### Formation energy, density and mean nearest-neighbour distance across crystals that contain germanium

I ran PBE calculations in SIESTA on 8 crystals that contain germanium, and the table below collects their formation energy, density and mean nearest-neighbour distance. Mean atomic masses come from the chemical formulas and are not part of the computed results. Whether each crystal here can actually be made is beyond what these calculations show. Some exist only on paper.

```
crystal	structure	mean atomic mass (u)	formation energy (eV/atom)	density (g/cm³)	mean nearest-neighbour distance (Å)
Si11Ge3C2	Cm	34.43	0.231	3.107	2.17
ZrHfGe2O8	I-4	45.25	-2.527	6.985	1.87
Sr2HfGeO6	Fm-3m	52.24	-2.873	6.780	2.13
Ge6SeS5	C2/m	56.25	-0.336	4.445	2.73
NiRuSiGe	P2_1/m	65.12	-0.363	7.808	2.40
NiPdSiGe	Pmc2_1	66.46	-0.387	7.571	2.39
ScGeSbSe4	Cmme	79.32	-0.675	5.098	2.78
Si3Ge8Pb3	Cm	91.92	0.178	5.635	2.54
```

Crystals with a larger mean nearest-neighbour distance mostly have a higher mean atomic mass as well, though not in every case. Compare Ge6SeS5 with NiPdSiGe: Ge6SeS5 has the larger mean nearest-neighbour distance (2.73 Å versus 2.39 Å), but a mean atomic mass (56.25 u) that is lower than that of NiPdSiGe (66.46 u). ScGeSbSe4 has the largest mean nearest-neighbour distance here (2.78 Å), while ZrHfGe2O8 has the smallest (1.87 Å).